Below are 13 crystals of space group R-3c. For each one the table gives the linear thermal expansion coefficient at 300 K, lattice parameter c, elastic constant C11 and volume per atom, as calculated with PBEsol in Quantum ESPRESSO 7.5.

| crystal | linear thermal expansion at 300 K (×10⁻⁶/K) | c (Å) | C11 (GPa) | volume per atom (Å³) |
|---|---|---|---|---|
| Al2O3 | 5.69 | 13.029 | 466.94 | 8.59 |
| MgCO3 | 11.05 | 14.933 | 253.03 | 9.32 |
| ZnCO3 | 11.03 | 14.894 | 257.15 | 9.33 |
| LiNO3 | 39.19 | 14.911 | 103.66 | 9.44 |
| AlF3 | 21.41 | 12.524 | 103.78 | 11.19 |
| CdCO3 | 8.31 | 16.220 | 186.68 | 11.48 |
| GaF3 | 20.34 | 13.134 | 84.02 | 11.76 |
| NaNO3 | 39.38 | 16.510 | 61.68 | 12.46 |
| In2O3 | 6.24 | 14.496 | 283.74 | 12.66 |
| CaSiO3 | 6.33 | 16.181 | 168.85 | 13.58 |
| Al2S3 | 8.32 | 16.306 | 183.03 | 17.09 |
| AlCl3 | 18.96 | 15.896 | 74.37 | 19.99 |
| Al2Se3 | 9.88 | 17.267 | 141.40 | 20.36 |

Crystals with a larger linear thermal expansion coefficient at 300 K tend to have a lower elastic constant C11, though there are exceptions. Exceptions exist. Take ZnCO3: its linear thermal expansion coefficient at 300 K, 11.03 ×10⁻⁶/K, is larger than that of CaSiO3, 6.33 ×10⁻⁶/K. Yet its elastic constant C11, 257.15 GPa, is higher than that of CaSiO3, 168.85 GPa. MgCO3 also breaks the pattern relative to Al2S3. With 11.05 ×10⁻⁶/K, its linear thermal expansion coefficient at 300 K is larger than the 8.32 ×10⁻⁶/K of Al2S3, while its elastic constant C11 is higher, at 253.03 GPa compared with 183.03 GPa. Of all entries, NaNO3 has the largest linear thermal expansion coefficient at 300 K at 39.38 ×10⁻⁶/K, and Al2O3 has the smallest linear thermal expansion coefficient at 300 K at 5.69 ×10⁻⁶/K.